For 8 crystals of four elements, the density and volume per atom were calculated with r2SCAN using the unnamed plane-wave code and are given below. The calculations leave open whether every crystal listed can be made. A number of them have not been realised outside computation.

```
crystal              density (g/cm³)  volume per atom (Å³)
CsScW2O8 (P-3m1)               4.653                  20.0
Ti2CoNiSi2 (P2_1/m)            5.793                  12.9
K2TaNbO6 (I4mm)                5.798                  12.8
AlInCu2O4 (P2/m)               5.888                  11.7
CdCu2SnTe4 (I-4)               5.965                  30.2
Hf2NbWO8 (Cm)                  8.114                  13.0
Cu2AuPdSn2 (I4mm)             10.678                  17.3
NiPd2Ir5Si8 (Cm)              10.726                  14.1
```

With 30.2 Å³, CdCu2SnTe4 shows the largest volume per atom. AlInCu2O4 shows the smallest, with 11.7 Å³. Across these crystals, the density does not follow the volume per atom in any evident way. Dividing the mean atomic mass (in u) by the volume per atom (in Å³) and multiplying by 1.6605 yields the density in g/cm³.